## Calculated mean nearest-neighbour distance and surface energy for films that contain platinum

Below are calculated values of the mean nearest-neighbour distance and surface energy for 13 films that contain platinum. The method throughout was PBEsol, run in SIESTA.

| crystal | crystal structure | film | mean nearest-neighbour distance (Å) | surface energy (J/m²) |
|---|---|---|---|---|
| Cu3Pt(010) | C2/m | 8.1 Å | 2.511 | 2.4 |
| Pd3Pt2(010) | Immm | 7.9 Å | 2.696 | 2.2 |
| YPt(100) | Pnma | 10.4 Å | 2.828 | 1.7 |
| PtSi(010) | Pnma | 3.6 Å | 2.443 | 1.5 |
| TiPtSi2(100) | Pmn2_1 | 6.0 Å | 2.492 | 1.4 |
| NiPtGe2(010) | P2_1/m | 3.6 Å | 2.428 | 1.4 |
| NiPtSi2(110) | P4mm | 6.9 Å | 2.357 | 1.1 |
| PtO(101) | P4_2/mmc | 5.3 Å | 1.894 | 1.1 |
| In2Pt(111) | antifluorite | 11.2 Å | 2.751 | 1.0 |
| PtBi(10-10) | NiAs type | 7.6 Å | 2.786 | 0.9 |
| BaPt(11-20) | NiAs type | 5.0 Å | 2.849 | 0.8 |
| PtSn4(110) | Ccce | 8.4 Å | 2.710 | 0.8 |
| Cs2PtC2(11-20) | P-3m1 | 8.6 Å | 2.147 | 0.4 |

As far as this table goes, knowing the mean nearest-neighbour distance of a crystal tells one little about its surface energy. YPt(100) and BaPt(11-20) have almost the same mean nearest-neighbour distance (2.828 Å and 2.849 Å), yet their values of surface energy differ clearly: 1.7 J/m² against 0.8 J/m². Of the crystals listed, BaPt(11-20) has the largest mean nearest-neighbour distance, at 2.849 Å, whilst PtO(101) has the smallest, at 1.894 Å.